Computed change in volume per atom, gap between filled and empty levels, distance to the site's neighbours and maximum atomic spin moment for point defects in crystals that contain yttrium

Here are the change in volume per atom, gap between filled and empty levels, distance to the site's neighbours and maximum atomic spin moment I calculated for 8 point defects in crystals that contain yttrium, using PBEsol as implemented in the unnamed code.

| crystal | crystal structure | defect | change in volume (%) | gap between filled and empty levels (eV) | mean distance to neighbours (Å) | max. spin moment of an atom (μB) |
|---|---|---|---|---|---|---|
| Y2O3 | Ia-3 | P-doped, cell of 40 atoms | 2.1 | 0.59 | 2.5383 | 0.30 |
| YScSiO5 | C2 | Cl-doped, cell of 32 atoms | 2.1 | 0.26 | 2.1351 | 0.22 |
| YAlO3 | Pnma | Sn-doped, cell of 40 atoms | 4.9 | 0.11 | 2.1492 | 0.22 |
| Y6AlInN8 | C2/m | 6.25% C | 1.3 | 0.10 | 2.3784 | 0.34 |
| YNbO4 | P2/c | 12.5% N | 1.7 | 0.07 | 1.9704 | 0.47 |
| YAl3B4O12 | R32 | Zn-doped, cell of 40 atoms | 2.0 | 0.00 | 2.0306 | 0.10 |
| YCuO2 | R-3m | P-doped, cell of 52 atoms | 1.5 | 0.00 | 2.0040 | 0.23 |
| LaLuY2O6 | P3m1 | Mg-doped, cell of 40 atoms | −0.3 | 0.00 | 2.4168 | 0.16 |

The gap between filled and empty levels follows the change in volume per atom fairly well, in the sense that crystals whose change in volume per atom is larger mostly have a larger gap between filled and empty levels too. Zn-doped YAl3B4O12 and Y6AlInN8 with 6.25% C go against the trend. With a change in volume per atom of 2.0 %, Zn-doped YAl3B4O12 lies above Y6AlInN8 with 6.25% C at 1.3 %, while its gap between filled and empty levels is smaller, at 0.00 eV against 0.10 eV.